## Calculated refractive index, birefringence and band gap of crystals of space group P6_3/mmc that contain oxygen

We calculated the refractive index, birefringence and band gap of 6 crystals of space group P6_3/mmc that contain oxygen with LDA, using VASP 6.6.1, and the results are collected in the following table.

```
crystal  long-wavelength refractive index  birefringence, extraordinary less ordinary index  band gap (eV)
MgO                                 1.716                                              0.00           3.48
LiGaO2                              1.879                                             -0.21           2.89
SrO                                 1.857                                              0.01           2.60
LiO                                 1.802                                              0.35           2.19
LiTaO2                              2.780                                             -1.15           1.91
GaAgO2                              2.501                                             -0.21           0.85
```

Crystals with a larger band gap tend to have a lower refractive index. Not all crystals follow this pattern. The band gap is larger for LiGaO2 (2.89 eV) than for LiO (2.19 eV), whereas the refractive index of LiGaO2 (1.879) is higher than that of LiO (1.802). The band gap is largest for MgO (3.48 eV) and smallest for GaAgO2 (0.85 eV). As is common for LDA, the calculated band gaps are expected to fall below the measured values.